We start with 8 crystals of two elements. Their bulk modulus and longitudinal speed of sound were calculated with PBEsol in GPAW, and the table shows the results. The mean atomic mass in the table is not a calculated result. It follows directly from the chemical formula.

```
crystal               bulk modulus (GPa)  mean atomic mass (u)  longitudinal speed of sound (km/s)
Mg3In (Cu3Au type)                  43.6                 46.93                               4.497
Si5Sn3 (Cmm2)                       68.0                 62.07                               5.387
MnAl2 (fluorite)                    82.5                 36.30                               5.829
NbAl5 (R-3c)                       112.1                 37.97                               7.634
Au3Sn (Cu3Au type)                 133.8                177.41                               3.022
Rh2As (antifluorite)               213.2                 93.58                               5.576
FeB2 (P6/mmm)                      308.4                 25.82                               9.086
NiIr3 (Cu3Au type)                 337.8                158.84                               5.351
```

Of all the crystals in the table, FeB2 has the highest longitudinal speed of sound, at 9.086 km/s, and Au3Sn the lowest longitudinal speed of sound, at 3.022 km/s. A higher longitudinal speed of sound and a lower mean atomic mass tend to go together in these crystals, even if not every crystal fits the pattern. One exception is worth pointing out: Rh2As has a higher longitudinal speed of sound than Mg3In (5.576 km/s against 4.497 km/s), but its mean atomic mass is higher, 93.58 u compared with 46.93 u. Si5Sn3 and NiIr3 have nearly the same longitudinal speed of sound, 5.387 km/s and 5.351 km/s, but clearly different values of mean atomic mass: 62.07 u and 158.84 u.